The table lists the minimum optical phonon frequency, maximum zone-centre phonon frequency without LO shift and formation energy of 13 crystals that contain gallium, calculated with PET-OMAD-S in UPET. The mean atomic mass was not a result of the calculations. It followed directly from the formula.

| crystal | structure | min. optical phonon at Γ (cm⁻¹) | max. phonon at Γ, no LO shift (cm⁻¹) | mean atomic mass (u) | formation energy (eV/atom) |
|---|---|---|---|---|---|
| GaIn3Te3Se | Cm | 53.3 | 134.94 | 109.49 | −0.304 |
| AlGa2In3Sb6 | C222 | 44.4 | 295.88 | 103.45 | −0.087 |
| GaCuBTe4 | I-4 | 61.3 | 558.47 | 93.50 | 0.015 |
| Ga4Sb3As | Amm2 | 39.8 | 229.26 | 89.89 | −0.153 |
| GaBSb2 | R3m | 56.8 | 544.11 | 81.01 | 0.273 |
| GaAuNCl | R3m | −83.8 | 615.11 | 79.04 | 0.086 |
| LuScGaN3 | I4mm | −69.1 | 646.18 | 55.28 | −1.210 |
| GaCuS2 | I-42d | 78.1 | 351.08 | 49.35 | −0.617 |
| Ga3P2N | P3m1 | 67.1 | 557.32 | 47.52 | −0.259 |
| ScGa5N6 | Cm | 122.6 | 690.41 | 39.80 | −0.773 |
| LiGa | Fd-3m | 171.1 | 355.46 | 38.33 | −0.343 |
| ScGaN2 | R-3m | 147.0 | 626.97 | 35.67 | −1.114 |
| Sc2AlGaN4 | C2/m | 155.1 | 654.81 | 30.33 | −1.389 |

- LiGa had the highest minimum optical phonon frequency in the table (171.1 cm⁻¹), and GaAuNCl had the lowest minimum optical phonon frequency (−83.8 cm⁻¹).
- As a tendency, the minimum optical phonon frequency was lower for crystals with a higher mean atomic mass.
- Against this tendency, the minimum optical phonon frequency of GaIn3Te3Se (53.3 cm⁻¹) was higher than that of GaAuNCl (−83.8 cm⁻¹), even though its mean atomic mass was higher (109.49 u against 79.04 u).

Negative entries among the phonon frequencies in the table represented imaginary frequencies. They were interpreted to mean that the crystal was not stable in the structure used for the calculation.